### Elastic constant C33 and formation energy across crystals of three elements

Below are the elastic constant C33 and formation energy of 6 crystals of three elements, each calculated with PBE using VASP.

\begin{tabular}{lrrr}
\hline
crystal & structure & C33 (GPa) & formation energy (eV/atom) \\
\hline
Hf2As2S & P-3m1 & 9.5 & -0.7639 \\
La2Se2S & P-6m2 & 109.2 & -1.8100 \\
CdSnO3 & R-3 & 160.5 & -1.4281 \\
Co3IrSi4 & R3 & 391.7 & -0.5880 \\
HfTa2C3 & P-3m1 & 537.7 & -0.7996 \\
ZrTiN2 & P4/mmm & 551.9 & -1.6752 \\
\hline
\end{tabular}

The highest formation energy in the table belongs to Co3IrSi4, at -0.5880 eV/atom, and the lowest to La2Se2S, at -1.8100 eV/atom. The elastic constant C33 does not follow the formation energy in any clear way here.